**Density of states near the Fermi level, work function, surface energy and mean nearest-neighbour distance in a set of films with (101) faces**

We used the unnamed code with PBEsol to calculate the density of states near the Fermi level, work function, surface energy and mean nearest-neighbour distance of 10 films with (101) faces. The table shows what came out.

```
crystal       crystal structure    film  DOS within 0.2 eV of the Fermi level (states/eV per atom)  work function (eV)  surface energy (J/m²)  mean nearest-neighbour distance (Å)
Zr2Ni(101)               I4/mcm   6.0 Å                                                        1.2                3.64                   1.97                                 2.58
Hf3Si2(101)              P4/mbm   4.8 Å                                                        1.0                3.83                   2.54                                 2.61
Ta3WMo2(101)             P4/mmm   9.1 Å                                                        0.8                3.93                   3.47                                 2.68
NiRuSi4(101)             P4/mmm   9.5 Å                                                        0.5                5.05                   1.39                                 2.33
Th3Si2(101)              P4/mbm   7.3 Å                                                        0.9                3.30                   1.69                                 2.78
Ti2N(101)                rutile   7.7 Å                                                        1.1                3.04                   2.82                                 2.01
TlNi2S2(101)             I4/mmm  10.7 Å                                                        0.9                4.87                   0.50                                 2.32
CoSn2(101)               I4/mcm   6.1 Å                                                        0.7                4.33                   0.95                                 2.57
V8Au(101)                I4/mmm   8.7 Å                                                        1.4                3.81                   2.78                                 2.41
Nb8Au(101)               I4/mmm   9.5 Å                                                        1.1                3.73                   2.62                                 2.70
```

Crystals with a higher density of states near the Fermi level mostly have a smaller work function. V8Au(101) and Th3Si2(101) depart from this pattern. The density of states near the Fermi level is higher for V8Au(101) (1.4 states/eV per atom) than for Th3Si2(101) (0.9 states/eV per atom), yet the work function of V8Au(101), at 3.81 eV, is larger than the 3.30 eV found for Th3Si2(101). For the 3 crystals in the table that contain silicon, the mean density of states near the Fermi level comes to 0.8 states/eV per atom. For all the others it is 1.0 states/eV per atom.